Band gap and surface energy of films that contain strontium: calculated values

The following table holds the band gap and surface energy of 8 films that contain strontium. The values come from calculations in FLEUR with PBEsol.

| crystal | crystal structure | film | band gap (eV) | surface energy (J/m²) |
|---|---|---|---|---|
| SrF2(111) | fluorite | 16.6 Å | 6.6 | 0.38 |
| SrCaPBr(110) | P4/mmm | 9.2 Å | 0.5 | 0.34 |
| SrBi3(111) | Cu3Au type | 11.5 Å | 0.0 | 0.47 |
| Sr2CdPt2(100) | Immm | 9.1 Å | 0.0 | 0.85 |
| SrCd2As2(0001) | P-3m1 | 7.3 Å | 0.3 | 0.52 |
| Sr3P2(10-10) | P-3m1 | 17.6 Å | 0.0 | 1.09 |
| SrCaF4(11-20) | R-3m | 4.0 Å | 6.1 | 0.49 |
| SrSi2(100) | I4_1/amd | 8.8 Å | 0.0 | 0.90 |

Across the table, the band gap mostly decreases as the surface energy increases. The tendency does not hold for SrCd2As2(0001) compared with SrBi3(111). Although the surface energy of SrCd2As2(0001) is higher, at 0.52 J/m² against 0.47 J/m², its band gap of 0.3 eV is larger than the 0.0 eV of SrBi3(111).